# Calculated mean nearest-neighbour distance and surface energy of films with (001) faces that contain copper

I ran EAM calculations in LAMMPS for 15 films with (001) faces that contain copper. The table gives the resulting mean nearest-neighbour distance and surface energy for each of them.

```
crystal        crystal structure    film  mean nearest-neighbour distance (Å)  surface energy (J/m²)
Al2CuAg2(001)               Immm   6.8 Å                                 2.69                  1.246
CuAu2(001)                  C2/c  11.4 Å                                 2.65                  1.282
Al5Cu(001)                  P2/m  20.0 Å                                 2.65                  0.920
TiCu2(001)                  Cmcm   8.7 Å                                 2.57                  1.563
AlCu5(001)                  P2/m  12.6 Å                                 2.55                  1.298
Cu6Ag(001)                  C2/m  17.2 Å                                 2.54                  1.650
Ni3CuPt2(001)               P2/m  12.5 Å                                 2.51                  2.569
AlCu3(001)                  Pmmn   9.1 Å                                 2.51                  1.349
Co2Cu3(001)                 Immm  18.9 Å                                 2.50                  2.321
Co2Cu(001)                  P2/m  18.5 Å                                 2.49                  1.690
Co2NiCu2(001)               Immm  12.4 Å                                 2.49                  2.279
NiCu(001)                   C2/m   8.5 Å                                 2.49                  1.733
Ni2Cu3(001)                 C2/m   7.9 Å                                 2.49                  2.860
Al2Cu3(001)                 C2/m   4.3 Å                                 2.48                  1.536
Co2Cu2Ag(001)               C2/m   4.3 Å                                 2.47                  2.077
```

The surface energy ranges from 0.920 J/m² for Al5Cu(001) up to 2.860 J/m² for Ni2Cu3(001). In most cases, the crystals whose mean nearest-neighbour distance is larger are those whose surface energy is lower. There are exceptions, such as Ni3CuPt2(001) and Al2Cu3(001): Ni3CuPt2(001) has the larger mean nearest-neighbour distance (2.51 Å against 2.48 Å), yet its surface energy is higher (2.569 J/m² against 1.536 J/m²). Averaged over the 4 crystals that contain nickel, the surface energy is 2.360 J/m², against 1.539 J/m² for the rest.